The table lists 8 sheets that contain tungsten. For each one it gives the mean nearest-neighbour distance and band gap. All values were calculated with GFN1-xTB in tblite.

```
crystal    mean nearest-neighbour distance (Å)  band gap (eV)
Pt2WS6                                   2.399           0.00
W3TeSeS4                                 2.457           1.95
WMo3Se4S4                                2.474           1.45
TiWSeS3                                  2.399           0.00
TiWSe2S2                                 2.418           0.00
W3TeSe3S2                                2.482           2.00
ReWMo2S8                                 2.429           0.00
WMo2Se6                                  2.543           1.50
```

Sort the crystals by band gap, and the mean nearest-neighbour distance mostly climbs along with it. The tendency does not hold for W3TeSeS4 and WMo3Se4S4. With 1.95 eV against 1.45 eV, W3TeSeS4 has the larger band gap, but with 2.457 Å against 2.474 Å, its mean nearest-neighbour distance is smaller.